The table below lists the change in volume per atom, maximum gap near the Fermi level and distance to the site's neighbours of 17 point defects in crystals that contain tungsten, as calculated with PBE+D3(BJ) in VASP.

| crystal | crystal structure | defect | change in volume (%) | max. gap near the Fermi level (eV) | mean distance to neighbours (Å) |
|---|---|---|---|---|---|
| WS2 | R3m | 14.3% V | -1.74 | 0.789 | 2.352 |
| WMoS4 | R3m | V-doped, cell of 24 atoms | -1.54 | 0.719 | 2.344 |
| WMoSe2S2 | P-6m2 | 12.5% As, +1.5% biaxial strain in the (0001) plane | -1.12 | 0.489 | 2.542 |
| W4SeS7 | Cm | 14.3% P | -1.08 | 0.391 | 2.425 |
| W2Se3S | C2/m | 8.33% Cl | -1.06 | 0.697 | 2.510 |
| W3MoSe4S4 | Cm | As-doped, cell of 24 atoms | -0.99 | 0.565 | 2.539 |
| WMo3Se5S3 | P3m1 | 6.67% As | -0.81 | 0.623 | 2.529 |
| WSe2 | P6_3/mmc | 12.5% Ta, +0.8% biaxial strain in the (0001) plane | -0.76 | 0.735 | 2.564 |
| W2TeS3 | P3m1 | P-doped, cell of 24 atoms | -0.68 | 0.227 | 2.438 |
| WMo3S8 | P-6m2 | Nb-doped, cell of 48 atoms | 0.10 | 0.404 | 2.431 |
| WMoSe4 | P-6m2 | Nb-doped, cell of 24 atoms | 0.32 | 0.693 | 2.560 |
| WMo3Se8 | P-6m2 | Ta-doped, cell of 36 atoms | 0.33 | 0.593 | 2.563 |
| WMo3Se4S4 | P3m1 | Ta-doped, cell of 36 atoms | 0.46 | 0.307 | 2.554 |
| W2TeSe3 | P3m1 | Ta-doped, cell of 24 atoms | 0.47 | 0.598 | 2.573 |
| W3MoSe5S3 | P3m1 | Sb-doped, cell of 36 atoms | 0.56 | 0.497 | 2.753 |
| WMoTeSe3 | P3m1 | I-doped, cell of 36 atoms | 1.25 | 0.272 | 2.775 |
| W2SeS3 | R3m | Sb-doped, cell of 24 atoms | 1.72 | 0.708 | 2.740 |

On the whole, where the change in volume per atom was larger, the distance to the site's neighbours was larger too. One exception was Nb-doped WMo3S8, whose change in volume per atom of 0.10 % was larger than the -1.12 % of WMoSe2S2 with 12.5% As, while its distance to the site's neighbours, 2.431 Å, was smaller than that of WMoSe2S2 with 12.5% As, 2.542 Å. The largest distance to the site's neighbours in the table was that of I-doped WMoTeSe3 (2.775 Å), and the smallest was that of V-doped WMoS4 (2.344 Å). Averaged over the 13 crystals that contain selenium, the distance to the site's neighbours was 2.587 Å, and over the remaining ones 2.391 Å.